## Crystals of space group P-4m2: density and mean nearest-neighbour distance

Listed below are 12 crystals of space group P-4m2 with their density and mean nearest-neighbour distance, as obtained from PBEsol+D3(BJ) calculations in GPAW 26.7.0. No calculation is required for the mean atomic mass, which is fixed by the formula.

| crystal | density (g/cm³) | mean nearest-neighbour distance (Å) | mean atomic mass (u) |
|---|---|---|---|
| HgCdTe2 | 7.160 | 2.77 | 142 |
| GaInSb2 | 5.862 | 2.67 | 107 |
| GaInAs2 | 5.613 | 2.49 | 84 |
| Al2SbP | 3.599 | 2.45 | 52 |
| GaAlAs2 | 4.574 | 2.44 | 62 |
| GaInP2 | 4.592 | 2.41 | 62 |
| GaAlP2 | 3.278 | 2.35 | 40 |
| KLiSnN2 | 3.901 | 2.22 | 39 |
| GaBP2 | 3.846 | 2.09 | 36 |
| GaInN2 | 6.628 | 2.02 | 53 |
| B2AsP | 4.309 | 1.98 | 32 |
| B2AsN | 4.952 | 1.76 | 28 |

The mean nearest-neighbour distance ranges from 1.76 Å for B2AsN to 2.77 Å for HgCdTe2. A tendency is seen for the mean atomic mass to be higher where the mean nearest-neighbour distance is larger. Against this tendency, the mean atomic mass of Al2SbP (52 u) is lower than that of GaInP2 (62 u), even though the mean nearest-neighbour distance of Al2SbP (2.45 Å) is larger than that of GaInP2 (2.41 Å). An additional exception is observed when GaAlP2 is compared with GaInN2. The mean nearest-neighbour distance of GaAlP2 is larger (2.35 Å against 2.02 Å), whereas its mean atomic mass (40 u) is lower than that of GaInN2 (53 u). The series GaInN2 2.02 Å, GaInP2 2.41 Å, GaInAs2 2.49 Å, GaInSb2 2.67 Å differs only in one element, taken from successive periods of the same group. The mean nearest-neighbour distance becomes larger at every step.